For 8 films with (11-20) faces that contain sulfur, the surface energy and mean nearest-neighbour distance were computed at the SevenNet-0 level with SevenNet. The values are given in the table.

```
crystal,crystal structure,film,surface energy (J/m²),mean nearest-neighbour distance (Å)
Sn2Pb3Se3S2(11-20),R-3m,4.3 Å,0.117,2.723
ZnHgS2(11-20),P3m1,3.9 Å,0.142,2.332
Zn5Te2Se2S(11-20),R3m,4.1 Å,0.165,2.414
MgCdTeS(11-20),P3m1,6.5 Å,0.260,2.517
Mg2Zn3Se2S3(11-20),R3m,3.9 Å,0.321,2.346
MgCdSeS(11-20),P3m1,6.3 Å,0.388,2.489
SrCaTeS(11-20),R3m,4.4 Å,0.489,2.797
TiS(11-20),WC type,9.8 Å,1.041,2.431
```

Among these crystals, the mean nearest-neighbour distance was largest for SrCaTeS(11-20), with 2.797 Å, and smallest for ZnHgS2(11-20), with 2.332 Å. No clear relation between the surface energy and the mean nearest-neighbour distance was found in this table.